A table of density, minimum optical phonon frequency and maximum zone-centre phonon frequency without LO shift for crystals of four elements

This table summarizes density, minimum optical phonon frequency and maximum zone-centre phonon frequency without LO shift of 14 crystals of four elements, as computed at the SevenNet-l3i5 level with SevenNet 0.13.0.

| crystal | density (g/cm³) | min. optical phonon at Γ (cm⁻¹) | max. phonon at Γ, no LO shift (cm⁻¹) |
|---|---|---|---|
| Ta2NbPS10 (Pmm2) | 4.22 | −318 | 390.9 |
| CsLaP2O7 (P4/mmm) | 5.37 | −335 | 1139.9 |
| Sr3NbInO7 (I4mm) | 5.31 | −142 | 738.5 |
| Zn4Cu2AuRh (Pmmm) | 10.10 | 70 | 205.2 |
| Li2NbVS6 (R-3) | 3.26 | −168 | 404.1 |
| Sr3ZrTi2O9 (P-3m1) | 5.03 | −70 | 823.7 |
| Li4YNbO6 (C2) | 3.99 | 41 | 703.0 |
| Ba2VInO6 (Fm-3m) | 6.38 | 100 | 725.1 |
| Ti3GeSnC3 (P4/mmm) | 6.01 | −280 | 531.5 |
| Sr2ZrTiO6 (Pmna) | 5.09 | −229 | 843.2 |
| Ba4Co2P3Cl3 (C2/m) | 4.18 | 22 | 637.3 |
| BaSrV2S6 (P-6m2) | 3.95 | −177 | 344.9 |
| V2WCN2 (Pm) | 8.95 | −68 | 724.6 |
| YNbS2O2 (P-4m2) | 4.60 | −189 | 390.2 |

Within this table, maximum zone-centre phonon frequency without LO shift gives little indication of density. In the table below, imaginary phonon frequencies are listed as negative values. Their presence shows that the structure, as given, is not stable.